# Results for crystals that contain caesium: effective electron mass, density and band gap

The table lists 16 crystals that contain caesium with their effective electron mass, density and band gap. All values were calculated with PBEsol in GPAW.

\begin{tabular}{lrrrr}
\hline
crystal & structure & electron mass (mₑ) & density (g/cm³) & band gap (eV) \\
\hline
Cs3AuGe4 & Pmmn & 0.913 & 5.2 & 0.88 \\
Cs4GeSnBr12 & R-3m & 0.365 & 4.5 & 0.97 \\
Cs4NaLiGa2Cl12 & R3m & 0.750 & 3.5 & 3.15 \\
CsCuS2 & Cmcm & 0.947 & 3.2 & 0.89 \\
CsRbAgBiCl6 & F-43m & 0.366 & 4.1 & 1.54 \\
CsTlP2S6 & Imm2 & 0.740 & 3.7 & 1.61 \\
Cs4SnTeS3 & Imm2 & 0.640 & 4.0 & 1.82 \\
CsMnH3 & cubic perovskite & 0.323 & 4.6 & 1.20 \\
CsRbLiInCl6 & F-43m & 0.483 & 3.5 & 2.90 \\
Cs2CdSnBr5Cl & Amm2 & 0.282 & 4.4 & 0.47 \\
Cs2BrCl & Heusler & 0.316 & 4.4 & 4.81 \\
CsRbPt3S4 & Cmcm & 1.002 & 6.7 & 1.43 \\
CsPbBr3 & Pnma & 0.654 & 5.2 & 2.72 \\
CsF & rock salt & 0.402 & 4.8 & 5.37 \\
CsGeCl3 & cubic perovskite & 0.121 & 3.7 & 0.54 \\
Cs2SnPbBr6 & P4/m & 0.170 & 4.6 & 0.93 \\
\hline
\end{tabular}

The highest density belongs to CsRbPt3S4, at 6.7 g/cm³. The lowest belongs to CsCuS2, at 3.2 g/cm³. Across these crystals, the density says little about the band gap.

The calculations give no answer on whether all these crystals can be made. Some of them are only hypothetical.